Point defects in crystals that contain aluminium and their change in volume per atom and distance to the site's neighbours

The calculations used PBEsol in VASP 6.6.1 and cover 15 point defects in crystals that contain aluminium. For each, the table gives the change in volume per atom and distance to the site's neighbours.

| crystal | crystal structure | defect | change in volume (%) | mean distance to neighbours (Å) |
|---|---|---|---|---|
| InAlN2 | P3m1 | 12.5% Si | −0.45 | 1.83 |
| AlGaO3 | R-3 | 12.5% Si | 0.34 | 1.85 |
| AlGaInN3 | P3m1 | 16.7% Ge | 0.31 | 1.91 |
| AlGaIn2O6 | P-6m2 | 16.7% Mg | −1.36 | 2.13 |
| ScAl2InN4 | I-4 | 12.5% Cd, −1% biaxial strain in the (001) plane | 2.48 | 2.20 |
| AlGa2In2P5 | R3m | Ru-doped, cell of 30 atoms | −0.66 | 2.27 |
| AlGa3In2Sb6 | Pmm2 | Ge-doped, cell of 24 atoms | −2.19 | 2.51 |
| Al2AsP | R3m | Se-doped, cell of 32 atoms | 0.38 | 2.54 |
| Al2NiRu | P4/mmm | 12.5% Pd | 0.17 | 2.73 |
| Al3Pt5 | Pbam | Zn-doped, cell of 32 atoms | −0.16 | 2.73 |
| Al5Co2 | P6_3/mmc | Si-doped, cell of 28 atoms | −0.50 | 2.76 |
| AlInCu | Ima2 | 12.5% Zn | −0.23 | 2.78 |
| Zn3Al5 | P2/m | Ga-doped, cell of 32 atoms | 0.47 | 2.82 |
| Al5CuMo2 | P4/mmm | 20% Hg | 4.86 | 2.84 |
| Nb3Al | Pm-3n | Mo-doped, cell of 32 atoms | −0.52 | 2.96 |

The largest change in volume per atom in the table belongs to Al5CuMo2 with 20% Hg, at 4.86 %, and the smallest change in volume per atom to Ge-doped AlGa3In2Sb6, at −2.19 %. In this table, the distance to the site's neighbours and the change in volume per atom show no clear relation. Ga-doped Zn3Al5 and Al5CuMo2 with 20% Hg match closely in distance to the site's neighbours (2.82 Å, 2.84 Å) but not in change in volume per atom (0.47 %, 4.86 %).